## Table of densities for crystals that contain lithium

What follows is a table of densities for 19 crystals that contain lithium, computed with SIESTA at the vdW-DF level. No calculation is needed for the mean atomic mass, which is obtained from the composition given by the formula.

<table>
<tr><th>crystal</th><th>structure</th><th>mean atomic mass (u)</th><th>density (g/cm³)</th></tr>
<tr><td>Li2Mg</td><td>cubic Laves</td><td>13</td><td>1.052</td></tr>
<tr><td>Li3Ag2F5</td><td>Immm</td><td>33</td><td>4.318</td></tr>
<tr><td>LiV2O4</td><td>P2_1/m</td><td>25</td><td>3.576</td></tr>
<tr><td>NaLi2Ag2F5</td><td>Imm2</td><td>35</td><td>4.257</td></tr>
<tr><td>Li8Ge2SO7</td><td>Pm</td><td>19</td><td>2.748</td></tr>
<tr><td>CaLiAlF6</td><td>P-31c</td><td>21</td><td>2.780</td></tr>
<tr><td>LiV2O4</td><td>P2/m</td><td>25</td><td>3.812</td></tr>
<tr><td>LiBS2</td><td>R3m</td><td>20</td><td>2.107</td></tr>
<tr><td>Li2VMn3O8</td><td>C2/m</td><td>26</td><td>4.011</td></tr>
<tr><td>NaLiI6O16</td><td>P-4</td><td>44</td><td>4.390</td></tr>
<tr><td>LiMg</td><td>CsCl type</td><td>16</td><td>1.259</td></tr>
<tr><td>Li2NbMn3O8</td><td>C2/m</td><td>29</td><td>4.133</td></tr>
<tr><td>CaLiAlF6</td><td>P-31m</td><td>21</td><td>2.709</td></tr>
<tr><td>LiAg</td><td>CsCl type</td><td>57</td><td>5.720</td></tr>
<tr><td>Li4GeS4</td><td>Cmcm</td><td>25</td><td>2.099</td></tr>
<tr><td>Na2LiAg2F5</td><td>Imm2</td><td>36</td><td>4.239</td></tr>
<tr><td>LiV2O4</td><td>spinel</td><td>25</td><td>3.879</td></tr>
<tr><td>CaLiAlF6</td><td>P312</td><td>21</td><td>2.783</td></tr>
<tr><td>LiMgH2</td><td>P4/mmm</td><td>8</td><td>1.113</td></tr>
</table>

The density ranges from 1.052 g/cm³ for Li2Mg up to 5.720 g/cm³ for LiAg. Looking at the density and the mean atomic mass side by side, the two tend to increase together: a higher density mostly comes with a higher mean atomic mass. An example that runs the other way is CaLiAlF6 (P-31c), whose density of 2.780 g/cm³ is higher than the 2.099 g/cm³ of Li4GeS4, while its mean atomic mass, 21 u, is lower than the 25 u found for Li4GeS4. The lower density of Li4GeS4 despite its heavier atoms comes down to the space they occupy. Each atom of Li4GeS4 has 20.10 Å³ of volume, compared with 12.48 Å³ for CaLiAlF6 (P-31c), and because density is mean atomic mass over volume per atom, the extra room outweighs the extra mass.